The table lists the gap between filled and empty levels and defect formation energy of 6 point defects in crystals that contain phosphorus, all calculated with r2SCAN in GPAW 26.7.0.

```json
[
  {"crystal": "Al4As3P", "crystal structure": "Pmm2", "defect": "As-on-Al antisite (next to 2 As and 2 P), cell of 32 atoms", "gap between filled and empty levels (eV)": 0.502, "defect formation energy (eV)": 2.838},
  {"crystal": "CuP2", "crystal structure": "P2_1/c", "defect": "Cu interstitial, cell of 25 atoms", "gap between filled and empty levels (eV)": 0.000, "defect formation energy (eV)": 2.354},
  {"crystal": "Al5SbAs3P", "crystal structure": "Cm", "defect": "Al vacancy (next to 1 As, 1 P and 2 Sb), cell of 29 atoms", "gap between filled and empty levels (eV)": 0.000, "defect formation energy (eV)": 3.258},
  {"crystal": "Al3BAs2P2", "crystal structure": "P3m1", "defect": "O interstitial, cell of 33 atoms", "gap between filled and empty levels (eV)": 0.838, "defect formation energy (eV)": -2.594},
  {"crystal": "In4AsP3", "crystal structure": "P-43m", "defect": "P vacancy, cell of 31 atoms", "gap between filled and empty levels (eV)": 0.000, "defect formation energy (eV)": 2.888},
  {"crystal": "Al4SbAsP2", "crystal structure": "R3m", "defect": "P-on-Al antisite (next to 1 As and 3 Sb), cell of 32 atoms", "gap between filled and empty levels (eV)": 0.140, "defect formation energy (eV)": 1.946}
]
```

Crystals with a larger gap between filled and empty levels mostly have a lower defect formation energy. The tendency does not hold for the As-on-Al antisite in Al4As3P and the Cu interstitial in CuP2. Of the two, the As-on-Al antisite in Al4As3P has the larger gap between filled and empty levels (0.502 eV against 0.000 eV), while its defect formation energy is higher: 2.838 eV against 2.354 eV.

Defect energies here refer to neutral defects, with atoms exchanged with the pure elements.